For 8 crystals of four elements, we calculated the formation energy, density of states near the Fermi level and density with PBEsol in the unnamed code, and the results are gathered in the table below.

```
crystal      structure  formation energy (eV/atom)  DOS within 0.2 eV of the Fermi level (states/eV per atom)  density (g/cm³)
Ni4CuAgBi2          Pm                        0.17                                                      0.751           10.948
ZrNbV2N4        P4/mmm                       −1.26                                                      0.737            7.111
FeSbTeC         Pmn2_1                        0.71                                                      0.658            7.025
Zr2VMo2N5          R3m                       −1.07                                                      0.540            7.906
Ni3MoSi2Ge2         Pm                       −0.33                                                      0.475            7.412
ZnAu2Sn2Pb         R3m                       −0.12                                                      0.379           10.557
NiPtSiGe        P2_1/m                       −0.55                                                      0.366           10.448
In4SbPN2            Cm                        0.21                                                      0.208            6.084
```

Ni4CuAgBi2 has the highest density of the table, 10.948 g/cm³. At the other end is In4SbPN2, with 6.084 g/cm³. In this table, the density of states near the Fermi level and the density show no clear relation to each other. Although Ni4CuAgBi2 and ZrNbV2N4 share nearly the same density of states near the Fermi level, 0.751 states/eV per atom and 0.737 states/eV per atom, they differ clearly in density, which is 10.948 g/cm³ for Ni4CuAgBi2 and 7.111 g/cm³ for ZrNbV2N4. For the 3 crystals that contain nitrogen, the mean density comes to 7.034 g/cm³. The remaining crystals average 9.278 g/cm³.